# Calculated densities for crystals that contain titanium

The table below lists the densities of 15 crystals that contain titanium, calculated with PBEsol in GPAW. The mean atomic mass in the table is not a result of the calculations but follows directly from the formula.

```
crystal	density (g/cm³)	mean atomic mass (u)
Ti3Ta3Al2C4 (P-3m1)	8.5	65.7
Ti5Ru3 (P4/mmm)	7.7	67.8
Zr2TiTaSi4 (Pmm2)	6.7	65.5
Ba2TiSnO6 (P4mm)	6.6	53.7
Ti2NbN3 (P-3m1)	6.6	38.4
HfTiSe4 (Imma)	6.6	90.4
Sr2HfTiO6 (I4/m)	6.5	49.8
HfTiS2O2 (Cmmm)	5.9	53.7
Ti2TaNbSi8 (C222)	5.8	49.5
TiV2 (cubic Laves)	5.7	49.9
Ti3SnO8 (R-3)	5.5	32.5
Y2Ti2O7 (Fd-3m)	5.0	35.0
Ba2ZrTiS6 (P-3m1)	4.3	60.6
Ti3SiO8 (Immm)	4.3	25.0
TiSnO4 (F-43m)	2.4	38.4
```

The density ranges from 2.4 g/cm³ for TiSnO4 up to 8.5 g/cm³ for Ti3Ta3Al2C4. The table suggests that the density generally follows the mean atomic mass: crystals whose mean atomic mass is higher mostly have a density that is higher too. Ba2ZrTiS6 is one case that doesn't fit. Its mean atomic mass of 60.6 u is higher than the 38.4 u of Ti2NbN3. Its density of 4.3 g/cm³ is lower than the 6.6 g/cm³ of Ti2NbN3. Here Ba2ZrTiS6 is less dense than Ti2NbN3 in spite of its heavier atoms. The explanation is the volume per atom, 23.357 Å³ for Ba2ZrTiS6 against 9.710 Å³ for Ti2NbN3, since density is the mean atomic mass divided by this volume. Averaging over the 3 crystals that contain tantalum, we obtain a density of 7.0 g/cm³, whereas the rest of the table gives 5.6 g/cm³. We should keep in mind that such calculations say nothing about whether every one of these crystals can be made. Some of them are known only on paper.